Here we look at 11 crystals of space group P4/mmm. For each one, the table gives the volume per atom and density, calculated with RPBE using SIESTA.

```
crystal    volume per atom (Å³)  density (g/cm³)
HfNbN2                    11.51            10.80
Ca2ScAuO4                 14.73             5.44
Fe2Ni9Pt                  11.80             9.79
Al2NiRu                   13.11             6.77
Sb                        31.36             6.45
LiMg                      20.81             1.25
W2MoO9                    14.17             5.94
Pt6PbSb                   17.77            17.51
BaGa4Ag3                  24.23             6.34
Ca2InAuO4                 15.39             6.15
MnFePt6                   15.37            17.30
```

- Knowing the density of a crystal here does not tell you much about its volume per atom.
- The density of a crystal follows from two numbers: the mean atomic mass and the volume per atom. Dividing the first (in u) by the second (in Å³) and multiplying by 1.6605 gives g/cm³.
- Of all the crystals in the table, Sb has the largest volume per atom, 31.36 Å³, and HfNbN2 has the smallest, 11.51 Å³.

With RPBE, calculated volumes are usually slightly too large, so the densities come out slightly too low.